# Calculated values of mean nearest-neighbour distance and band gap for single layers

All values in the table below are results of calculations with PBE+D3 in VASP 6.6.1. They give the mean nearest-neighbour distance and band gap of 14 single layers.

```
crystal     mean nearest-neighbour distance (Å)  band gap (eV)
LaI2                                      3.365            0.0
I                                         3.220            0.0
BiTeCl                                    2.982            1.8
Sb2I3Br2Cl                                2.848            2.3
GaInTe2                                   2.703            1.3
In2SeS                                    2.605            1.6
GaInSe2                                   2.579            1.5
CdSnS3                                    2.562            0.0
GaCuTe2                                   2.510            0.0
GaInS2                                    2.450            1.9
Zn2PI                                     2.415            1.1
Cu2TeS                                    2.379            0.0
MgAl2S4                                   2.265            2.2
BeSiCS                                    1.896            0.4
```

A relation between the mean nearest-neighbour distance and the band gap is not apparent from these data. Of all crystals listed, LaI2 has the largest mean nearest-neighbour distance (3.365 Å) and BeSiCS the smallest (1.896 Å). A similar mean nearest-neighbour distance does not imply a similar band gap. For GaInSe2 and CdSnS3 the mean nearest-neighbour distance is 2.579 Å and 2.562 Å, while the band gap is 1.5 eV and 0.0 eV.